This table summarises the band gap, volume per atom and formation energy of 8 crystals of space group P4/mmm that contain bromine. Each value comes from an LDA calculation run in SIESTA. These results say nothing about whether every crystal listed can actually be made. Some are known only as calculated structures.

```
crystal	band gap (eV)	volume per atom (Å³)	formation energy (eV/atom)
Li6BrClO2	4.622	11.437	-2.10
NaLiBr2	4.540	22.013	-1.86
RbNaPb2Br6	1.236	38.766	-1.37
InBi2BrO4	1.171	16.377	-1.62
InSb2BrO4	0.673	15.328	-1.63
Mg2SnPBr3	0.000	24.615	-1.08
InP2BrO4	0.000	12.469	-1.34
Ag2BrF	0.000	18.194	-0.71
```

As a rule, though not in every case, the formation energy is lower where the band gap is larger. For RbNaPb2Br6 and InSb2BrO4 the pattern is reversed: RbNaPb2Br6 has the larger band gap (1.236 eV vs 0.673 eV) but the higher formation energy (−1.37 eV/atom vs −1.63 eV/atom).